The following table gives densities of states near the Fermi level for 15 crystals of space group I4/mmm. The values were obtained with PBEsol, as implemented in FLEUR MaX-R8.1. Before these calculations, all structures had been relaxed with PBE. The column with the mean atomic mass follows from the formula alone.

```
crystal,mean atomic mass (u),DOS within 0.2 eV of the Fermi level (states/eV per atom)
Sr2VO4,41,0.333
ScCo2Si2,44,0.528
Ga2SeO2,50,0.201
ZrCo2Si2,53,0.536
Fe4Ni,56,0.815
ScMn5Sn2C2,58,1.053
LaFe2P2,63,0.747
SrNi2Ge2,70,0.647
LaMn2Ge2,79,0.682
LaFe2Ge2,79,0.837
BaNi2Ge2,80,0.631
In2TeS2,84,0.841
In4Ag,113,0.397
ZnAu2Sb2,141,0.512
InAu2Sb2,150,0.362
```

For these crystals, the mean atomic mass and the density of states near the Fermi level appear unrelated.